GPAW 26.7.0 was used to compute the lattice parameter b and lattice parameter a of 9 crystals of space group P2 that contain oxygen with PBEsol. The table collects the results.

```
crystal     b (Å)  a (Å)
InCuW2O8     5.79  4.788
ScCuW2O8     5.73  4.758
MgZnW2O8     5.70  4.681
La2TaNbO8    5.67  5.288
Sc2TaNbO8    5.67  4.801
Hf2TiGeO8    5.46  5.446
ZrHfTiSiO8   5.42  5.382
Y2TaNbO8     5.39  5.088
HfTi2GeO8    5.38  5.373
```

At the top for lattice parameter a stands Hf2TiGeO8, with 5.446 Å. At the bottom stands MgZnW2O8, with 4.681 Å. Sort the crystals by lattice parameter a, and the lattice parameter b mostly falls as you go. The tendency does not hold for InCuW2O8 and MgZnW2O8. With 4.788 Å against 4.681 Å, InCuW2O8 has the larger lattice parameter a, but with 5.79 Å against 5.70 Å, its lattice parameter b is larger. Group the crystals by whether they contain titanium. The 3 that do have a mean lattice parameter a of 5.400 Å. The others have 4.901 Å.